# Calculated minimum direct gap and density of crystals that contain titanium

Calculated minimum direct gap and density are given for 12 crystals that contain titanium. The calculations used PW91 and were run in SIESTA.

| crystal | structure | minimum direct gap (eV) | density (g/cm³) |
|---|---|---|---|
| HfTi2Pb3O9 | Pmm2 | 2.4 | 8.426 |
| ZrHf2TiO8 | P-42m | 3.3 | 7.838 |
| Ba2TiO4 | I4/mmm | 2.0 | 5.859 |
| SrCaHfTiO6 | Pmm2 | 2.8 | 5.617 |
| BaSrTi2O6 | P4/mmm | 1.8 | 5.484 |
| BaSrTi2O6 | Fm-3m | 1.8 | 5.475 |
| HfTi3O8 | Cm | 2.9 | 4.855 |
| ZrTiO4 | Cmmm | 2.2 | 4.745 |
| Ti3GeO8 | Pmmm | 1.2 | 4.531 |
| ZrTi3O8 | Cm | 2.6 | 4.040 |
| Ca2TiSiO6 | Fm-3m | 2.4 | 3.982 |
| TiGe2O6 | C222 | 3.7 | 2.922 |

No clear dependence of the density on the minimum direct gap can be read from the table. The highest density in the table belongs to HfTi2Pb3O9 (8.426 g/cm³), the lowest to TiGe2O6 (2.922 g/cm³). Splitting the table by whether the crystals contain hafnium gives mean densities of 6.684 g/cm³ for those 4 crystals and 4.630 g/cm³ for the others.